Computed change in volume per atom and maximum gap near the Fermi level for point defects in crystals that contain oxygen

Below are 11 point defects in crystals that contain oxygen with their change in volume per atom and maximum gap near the Fermi level, each calculated with B3LYP using the unnamed code.

```
crystal	crystal structure	defect	change in volume (%)	max. gap near the Fermi level (eV)
SnO2	Pa-3	Mn-doped, cell of 48 atoms	-1.48	2.81
In2Ge2O7	Fd-3m	Si-doped, cell of 44 atoms	-1.20	3.13
Ca3SnO	Pm-3m	Ge-doped, cell of 40 atoms	-0.82	0.88
GaInO3	P6_3/mmc	7.14% Al	-0.45	3.43
Sr2GeO4	Ama2	Ba-doped, cell of 28 atoms	1.90	5.26
SrSc2O4	Cmcm	Bi-doped, cell of 42 atoms	2.73	3.91
MgGeO3	R-3	Au-doped, cell of 40 atoms	2.91	2.30
TiO2	Pnma	Hf-doped, cell of 24 atoms	3.25	4.47
Al4Bi2O9	Pbam	S-doped, cell of 30 atoms	4.50	4.04
Ca3SiO	Imma	12.5% S	4.54	1.33
SrTiO3	I4/mcm	Se-doped, cell of 40 atoms	7.78	3.21
```

The maximum gap near the Fermi level and the change in volume per atom show no clear relation in this table.